Ionisation energy and band gap of films with (0001) faces

For 9 films with (0001) faces, ionisation energy and band gap were calculated with HSE06, using VASP. Before these calculations, each structure was relaxed with PBEsol.

```
crystal      crystal structure                               film  ionisation energy (eV)  band gap (eV)
Na3Sb(0001)           P6_3/mmc                              4.7 Å                    3.07           1.11
Ge4Cl(0001)                  –  13 Å, H-capped, Cl at the surface                    6.20           0.86
Ge3N4(0001)                  –              8 Å, N at the surface                    6.75           1.97
Si3N4(0001)             P6_3/m                              5.8 Å                    7.04           3.61
Ge4F(0001)                   –   13 Å, H-capped, F at the surface                    7.46           0.84
LaCl3(0001)             P6_3/m                              8.6 Å                    7.95           5.92
Sc2O3(0001)              P-3m1                              5.5 Å                    8.11           5.66
Al2O3(0001)               R-3c                              6.5 Å                    8.36           6.76
SiO2(0001)              P3_221                              9.1 Å                    9.60           5.37
```

Of all crystals here, Al2O3(0001) has the largest band gap and Ge4F(0001) the smallest. A higher ionisation energy is mostly found in crystals whose band gap is larger.

Compare Na3Sb(0001) and Ge4F(0001): the band gap is larger for Na3Sb(0001) (1.11 eV, against 0.84 eV), but the ionisation energy is lower (3.07 eV, against 7.46 eV). Averaged over the 3 crystals that contain oxygen, the band gap is 5.93 eV. The remaining crystals average 2.38 eV.